Single layers that contain sulfur compared by density of states near the Fermi level and mean nearest-neighbour distance

The table lists density of states near the Fermi level and mean nearest-neighbour distance for 17 single layers that contain sulfur. All values were calculated with LDA in Quantum ESPRESSO.

```
crystal	DOS within 0.2 eV of the Fermi level (states/eV per atom)	mean nearest-neighbour distance (Å)
TaVPtS6	0.6	2.3737
VWMoS6	0.5	2.3460
TaVSnS6	0.5	2.3952
TiS2	0.2	2.3832
NbWMoS6	0.4	2.3864
Ge2Se3S	0.3	2.4664
MnS2	0.5	2.2673
TaWMoS6	0.3	2.3872
CuC2S2N2	0.2	1.3975
VSnSe2S2	0.5	2.4027
MoS2	0.4	2.3978
Re2SeS3	0.2	2.3880
NbSnSe2S2	0.4	2.4967
TaNbSe2S2	0.5	2.4818
Ti2Se3S	0.3	2.4396
TaSeS	0.8	2.4828
TaVPdS6	0.7	2.3628
```

The mean nearest-neighbour distance does not follow the density of states near the Fermi level in any clear way. NbSnSe2S2 has the largest mean nearest-neighbour distance in the table, 2.4967 Å. CuC2S2N2 has the smallest mean nearest-neighbour distance, 1.3975 Å.